### Films that contain sulfur: surface energy and mean nearest-neighbour distance

The following table contains calculated values of the surface energy and mean nearest-neighbour distance for 13 films that contain sulfur. The calculations were carried out in UPET with PET-OMAD-S+D3(BJ).

| crystal | crystal structure | film | surface energy (J/m²) | mean nearest-neighbour distance (Å) |
|---|---|---|---|---|
| Hg5Te2Se2S(11-20) | R3m | 4.4 Å | 0.329 | 2.5882 |
| Zn2Cd2TeS3(11-20) | P3m1 | 8.1 Å | 0.428 | 2.3717 |
| MgZnHgS3(11-20) | P3m1 | 4.0 Å | 0.500 | 2.2822 |
| ZnCdHgS3(010) | Imm2 | 7.9 Å | 0.602 | 2.3703 |
| Zn3Se2S(100) | Cmc2_1 | 17.6 Å | 0.639 | 2.3295 |
| MgZnSeS(11-20) | R3m | 8.1 Å | 0.644 | 2.3411 |
| Zn5TeSeS3(010) | Imm2 | 7.9 Å | 0.666 | 2.3200 |
| AgGaS2(110) | I-42d | 12.0 Å | 0.682 | 2.2956 |
| AlAgSeS(010) | Cc | 8.2 Å | 0.698 | 2.3318 |
| TiCu4S4(001) | I-42m | 15.7 Å | 0.701 | 2.2559 |
| Mg4CdS5(100) | I-4m2 | 6.0 Å | 0.824 | 2.3924 |
| SrSnS3(010) | Pnma | 7.7 Å | 0.929 | 2.5112 |
| ReTeS(001) | F-43m | 10.0 Å | 1.013 | 2.4422 |

In this set, the mean nearest-neighbour distance is largest for Hg5Te2Se2S(11-20) and smallest for TiCu4S4(001), with values of 2.5882 Å and 2.2559 Å. In this set of crystals, the mean nearest-neighbour distance shows no clear dependence on the surface energy.